I calculated the band gap and formation energy of 12 crystals that contain hydrogen with r2SCAN+D3(BJ), using VASP, and put the results in the table below. The mean atomic mass in the table is taken from the formula and is not a calculation result.

```
crystal       structure  band gap (eV)  mean atomic mass (u)  formation energy (eV/atom)
ScHO2              R-3m            4.5                  19.5                      -2.813
Cs2CaH2Cl2       P4/mmm            4.3                  54.1                      -1.498
As3H5O10            P-1            4.1                  21.7                      -1.207
H8C13S             P2/c            2.6                   8.9                      -0.020
Te3H8C16     P2_12_12_1            2.2                  21.6                       0.171
PH2C8SF3            P-1            1.6                  14.5                      -0.339
H2C9S2Br2N2         P-1            1.4                  21.3                       0.067
Te6H2C7             P-1            0.4                  56.8                       0.630
TeH4C9N2           C2/m            0.0                  16.7                       0.132
CaAg2H2Cl2       P4/mmm            0.0                  47.0                      -0.459
NbH5               I4/m            0.0                  16.3                       0.563
ZnAg2SiH8          P3m1            0.0                  26.4                       0.400
```

Crystals with a larger band gap mostly have a lower formation energy, though not in every case. One case that doesn't fit is Te3H8C16 compared with CaAg2H2Cl2. The band gap of Te3H8C16 is 2.2 eV and that of CaAg2H2Cl2 is 0.0 eV, but the formation energy of Te3H8C16 (0.171 eV/atom) is higher than the -0.459 eV/atom of CaAg2H2Cl2. Another exception is Te6H2C7: its band gap is larger than that of TeH4C9N2 (0.4 eV against 0.0 eV), yet its formation energy is higher (0.630 eV/atom against 0.132 eV/atom).